Lattice parameter a and density for a set of crystals of space group P6_3mc that contain sulfur

For 9 crystals of space group P6_3mc that contain sulfur, the table gives lattice parameter a and density. The values come from SevenNet-0+D3(BJ) calculations that I run in SevenNet. I include the mean atomic mass for comparison, but it comes straight from the formula, not from the calculations.

| crystal | a (Å) | density (g/cm³) | mean atomic mass (u) |
|---|---|---|---|
| HgS | 4.189 | 7.416 | 116 |
| WSeS | 3.219 | 8.808 | 98 |
| CdS | 4.150 | 4.743 | 72 |
| Ga2SeS | 3.676 | 4.484 | 63 |
| GaInS2 | 3.734 | 4.308 | 62 |
| SnS2 | 3.668 | 4.466 | 61 |
| GaS | 3.582 | 3.926 | 51 |
| ZnS | 3.805 | 4.145 | 49 |
| MgS | 3.983 | 2.106 | 28 |

The lattice parameter a ranges from 3.219 Å for WSeS up to 4.189 Å for HgS. In this table, the mean atomic mass does not follow the lattice parameter a in any clear way. With one element going down a group (ZnS 3.805 Å, CdS 4.150 Å, HgS 4.189 Å), the lattice parameter a rises step by step.